For 13 crystals of space group P-6m2 we tabulate the mean nearest-neighbour distance and elastic constant C13. These are computed results, obtained with MACE-MPA-0 using MACE 0.3.16.

```
crystal     mean nearest-neighbour distance (Å)  C13 (GPa)
Sc2InP3                                  2.6768       54.8
AlCo2Ni                                  2.4808      106.2
Co2NiRu                                  2.5139      118.1
YAgO2                                    2.3194       89.5
TaNb3N4                                  2.2115      226.6
ScGaIn2Te6                               2.8680       21.3
TiAl6Co                                  2.4979       58.3
Sr2Au2AsP                                2.8084       29.8
Al6CuIr                                  2.5058       55.0
TaNbP2                                   2.5155      127.2
In2AuSn                                  2.9861       37.3
TiRu6Mo                                  2.6951      184.9
Cd2AsI                                   2.9576       22.1
```

As a general trend, a crystal with a larger mean nearest-neighbour distance tends to have a lower elastic constant C13. The trend does not hold for TiRu6Mo and TiAl6Co. Although the mean nearest-neighbour distance of TiRu6Mo is larger (2.6951 Å against 2.4979 Å), its elastic constant C13 of 184.9 GPa is higher than the 58.3 GPa of TiAl6Co. For the elastic constant C13, the extremes are TaNb3N4 (226.6 GPa) and ScGaIn2Te6 (21.3 GPa), the former being the highest and the latter the lowest. Although Sc2InP3 and TiRu6Mo are almost matched in mean nearest-neighbour distance (2.6768 Å versus 2.6951 Å), they are well apart in elastic constant C13 (54.8 GPa versus 184.9 GPa). The mean elastic constant C13 is 37.8 GPa among the 3 crystals that contain indium and 101.8 GPa among those that do not.